## A table of density and volume per atom for crystals that contain nitrogen

Calculations with PBE, carried out in VASP, give the density and volume per atom of the 7 crystals that contain nitrogen listed below. The mean atomic mass in the table is not a result of the calculations but follows from the formula.

```
crystal  structure  density (g/cm³)  mean atomic mass (u)  volume per atom (Å³)
AlRuN         C2/m             7.23                    47                  10.9
ZnSn2N2       Ibam             6.24                    66                  17.6
La3N2         P4mm             5.42                    89                  27.2
ScAlN2    I4_1/amd             4.09                    25                  10.2
Ca2Ge2N      P-3m1             3.86                    48                  20.6
Li3ZrN2     P4/mmm             2.43                    23                  15.9
Al3B2N5         Cm             2.31                    17                  12.4
```

A tendency can be seen for the mean atomic mass to be higher in crystals whose volume per atom is larger. Against this trend, Li3ZrN2 has a larger volume per atom than AlRuN (15.9 Å³ and 10.9 Å³), but a mean atomic mass that is lower, 23 u as opposed to 47 u.